**Calculated minimum direct gap and ionisation energy for sheets that contain antimony**

Here are 7 sheets that contain antimony. For each one we give the minimum direct gap and ionisation energy, calculated with HSE06@PBE in GPAW 26.7.0. We did not relax the structures with the same method. That step was done with PBE+D3(BJ).

| crystal | form | minimum direct gap (eV) | ionisation energy (eV) |
|---|---|---|---|
| BiSb3Te2Se4 | 2 layers | 0.9 | 5.372 |
| Sb2Te3 | single layer | 1.2 | 5.026 |
| Sb2Se3 | 2 layers | 1.3 | 5.233 |
| Bi2Sb4Te6Se3 | single layer | 1.4 | 5.221 |
| Sb4Se5S | 2 layers | 1.5 | 5.389 |
| HgSbS3 | 2 layers | 1.9 | 6.708 |
| BiSbS2I2 | 2 layers | 2.3 | 6.673 |

The largest minimum direct gap belongs to BiSbS2I2 (2.3 eV). The smallest minimum direct gap belongs to BiSb3Te2Se4 (0.9 eV). Compare the minimum direct gap with the ionisation energy. On the whole, a larger minimum direct gap comes with a higher ionisation energy. Bi2Sb4Te6Se3 and BiSb3Te2Se4 break the pattern. Bi2Sb4Te6Se3 has the larger minimum direct gap, at 1.4 eV against 0.9 eV. Its ionisation energy, 5.221 eV, is lower than the 5.372 eV of BiSb3Te2Se4. The 3 crystals that contain sulfur have a mean minimum direct gap of 1.9 eV. For the others the mean is 1.2 eV.